**Shear modulus, elastic constant C11, elastic constant C44 and elastic constant C13 in crystals of space group I4_1md, computed values**

Below are shear modulus, elastic constant C11, elastic constant C44 and elastic constant C13 for 10 crystals of space group I4_1md. All numbers come from PET-OMat-S calculations run in UPET.

| crystal | shear modulus (GPa) | C11 (GPa) | C44 (GPa) | C13 (GPa) |
|---|---|---|---|---|
| Al2TeS2 | 17 | 54 | 17.4 | 13.30 |
| LaInAs | 21 | 81 | 15.7 | 33.16 |
| YRhAs | 27 | 124 | 33.8 | 111.76 |
| NbVO4 | 77 | 405 | 61.4 | 133.78 |
| NbAs | 86 | 258 | 92.9 | 108.09 |
| NbP | 107 | 312 | 110.1 | 116.31 |
| WP | 108 | 380 | 97.8 | 156.04 |
| VGeO4 | 118 | 447 | 124.8 | 156.82 |
| TiNbCN | 165 | 576 | 142.7 | 133.81 |
| NbN | 203 | 635 | 189.6 | 151.25 |

Broadly, where the elastic constant C44 is higher, the shear modulus is higher too. Compare Al2TeS2 with LaInAs. The elastic constant C44 of Al2TeS2 is 17.4 GPa, that of LaInAs 15.7 GPa, and yet the shear modulus of Al2TeS2 (17 GPa) is lower than that of LaInAs (21 GPa).

Between Al2TeS2 (17 GPa) and NbN (203 GPa) lies the whole spread of shear modulus in this table. Averaged over the 5 crystals that contain niobium, the shear modulus is 128 GPa, against 58 GPa for the rest.